### Surface energy, mean nearest-neighbour distance and work function of films with (110) faces

Using the unnamed code with PBEsol, we computed the surface energy, mean nearest-neighbour distance and work function of 17 films with (110) faces. The results are listed in the table.

\begin{tabular}{lrrrrr}
\hline
crystal & crystal structure & film & surface energy (J/m²) & mean nearest-neighbour distance (Å) & work function (eV) \\
\hline
W3Mo2(110) & I4/mmm & 8.9 Å & 3.4 & 2.6567 & 4.8 \\
TaWMo2(110) & Heusler & 9.0 Å & 3.2 & 2.6672 & 4.7 \\
ZrN(110) & rock salt & 9.7 Å & 2.8 & 2.2002 & 2.8 \\
V(110) & bcc & 6.3 Å & 2.7 & 2.4961 & 4.9 \\
TiNb2Mo3(110) & P4/mmm & 9.0 Å & 2.6 & 2.6610 & 4.6 \\
HfPtSi(110) & Pnma & 10.0 Å & 2.4 & 2.4940 & 4.2 \\
Pt(110) & fcc & 9.7 Å & 2.3 & 2.6742 & 5.3 \\
CoCu2(110) & C2/m & 4.7 Å & 2.3 & 2.3515 & 4.4 \\
TaAl5Rh4(110) & P4/mmm & 4.2 Å & 2.1 & 2.5315 & 4.6 \\
RuSi(110) & CsCl type & 6.2 Å & 2.0 & 2.4834 & 5.0 \\
AlPd(110) & P2\_13 & 3.4 Å & 1.8 & 2.4427 & 4.4 \\
IrO2(110) & rutile & 6.3 Å & 1.7 & 1.9502 & 6.0 \\
AlNiCu(110) & I4mm & 6.2 Å & 1.6 & 2.4213 & 4.8 \\
Zn2NiPt(110) & Pmmm & 4.3 Å & 1.6 & 2.4820 & 4.8 \\
ZrAg5(110) & P4/mmm & 4.1 Å & 1.3 & 2.8192 & 4.2 \\
MgNi2Sn(110) & Heusler & 10.8 Å & 1.2 & 2.5779 & 4.2 \\
Al4CuAu(110) & Cmme & 8.8 Å & 1.0 & 2.5091 & 4.4 \\
\hline
\end{tabular}

Of all the crystals in the table, ZrAg5(110) had the largest mean nearest-neighbour distance (2.8192 Å), and IrO2(110) had the smallest mean nearest-neighbour distance (1.9502 Å). Sorting the crystals by surface energy did not bring them into any recognisable order of mean nearest-neighbour distance.